## Density of states near the Fermi level and formation energy for crystals of four elements

Below are the density of states near the Fermi level and formation energy of 9 crystals of four elements, as calculated using rVV10 in the unnamed code.

```
crystal    structure  DOS within 0.2 eV of the Fermi level (states/eV per atom)  formation energy (eV/atom)
NbMoSe3S        P3m1                                                       0.48                      -0.758
SnGeSiC          R3m                                                       0.39                       0.217
Si3SnPbC3       P3m1                                                       0.22                       0.010
TiSnPb2S6         Pm                                                       0.11                      -0.734
AgAuTcCl6         R3                                                       1.04                      -0.616
V3GeSnC3        P3m1                                                       0.69                       0.204
Ti2VSe2S4       P3m1                                                       0.32                      -1.156
TiCrCl2O2       Pmm2                                                       0.58                      -2.117
CoCuAgSn        Pmmm                                                       0.73                       0.197
```

The formation energy shows no clear dependence on the density of states near the Fermi level in these results. Splitting the table, the 3 crystals that contain sulfur give a mean density of states near the Fermi level of 0.30 states/eV per atom and the others 0.61 states/eV per atom. The highest density of states near the Fermi level belongs to AgAuTcCl6 (1.04 states/eV per atom) and the lowest to TiSnPb2S6 (0.11 states/eV per atom).